# Computed mean nearest-neighbour distance and net spin moment per atom of selected crystals of space group Cmmm

Listed below are the mean nearest-neighbour distance and net spin moment per atom of 8 crystals of space group Cmmm. All values were calculated at the PBE level, with VASP used throughout.

| crystal | mean nearest-neighbour distance (Å) | net moment per atom (μB) |
|---|---|---|
| GaCuO2 | 1.9383 | 0.01 |
| TaMoO4 | 2.0287 | 0.48 |
| Mn2Cd2N | 2.2264 | 0.00 |
| FeNi2 | 2.4996 | 1.34 |
| Fe3CoNi2Sn6 | 2.6303 | 0.51 |
| FeCo5Pt6 | 2.6632 | 1.22 |
| Fe4PdPt3 | 2.6908 | 1.64 |
| CaEuAl8 | 2.7447 | 0.69 |

A larger net spin moment per atom is, in most cases, accompanied by a larger mean nearest-neighbour distance. Not every pair fits. For FeNi2 the net spin moment per atom is 1.34 μB and the mean nearest-neighbour distance is 2.4996 Å. For CaEuAl8 they are 0.69 μB and 2.7447 Å. The mean nearest-neighbour distance of FeNi2 is smaller, although its net spin moment per atom is larger.